For 15 films that contain indium, the electron affinity and band gap were calculated with r2SCAN+D3(BJ) using the unnamed code and are given below.

```
crystal           crystal structure                     film  electron affinity (eV)  band gap (eV)
InBiO3(11-20)                   R3c                    8.8 Å                    3.55            2.5
InGaZnO4(11-20)                 R3m                    8.2 Å                    4.31            1.9
ZnAlInO4(11-20)                 R3m                    4.9 Å                    4.07            1.8
GaInO3(10-11)                   R-3                    8.6 Å                    4.81            1.7
GaInS3(11-20)                   R3c                    9.5 Å                    5.28            1.5
ScAl2InN4(11-20)               P3m1                    5.0 Å                    3.36            1.5
GaIn2AsP2(010)                   Cc                   12.3 Å                    4.01            1.4
GaInAsP(11-20)                  R3m                   10.4 Å                    4.08            1.2
AlGaInAs3(010)                 Imm2                   10.4 Å                    4.16            1.0
InCuSe2(110)                  I-42d                   10.2 Å                    4.31            0.8
YGaIn2N4(010)                    Cm                    5.4 Å                    3.76            0.8
Ga2InN3(110)                      –  10 Å, In at the surface                    4.32            0.4
ScInN2(11-20)                  R-3m                    8.2 Å                    3.70            0.3
In5AsP3N(010)                  Imm2                    6.1 Å                    4.63            0.3
Lu3InN4(010)                   C2/m                    5.0 Å                    3.29            0.1
```

For these crystals, the electron affinity and the band gap appear unrelated. With nearly equal electron affinity, 4.31 eV for InGaZnO4(11-20) and 4.32 eV for Ga2InN3(110), the two crystals still differ clearly in band gap, 1.9 eV compared with 0.4 eV. The largest electron affinity belongs to GaInS3(11-20) (5.28 eV). The smallest belongs to Lu3InN4(010) (3.29 eV).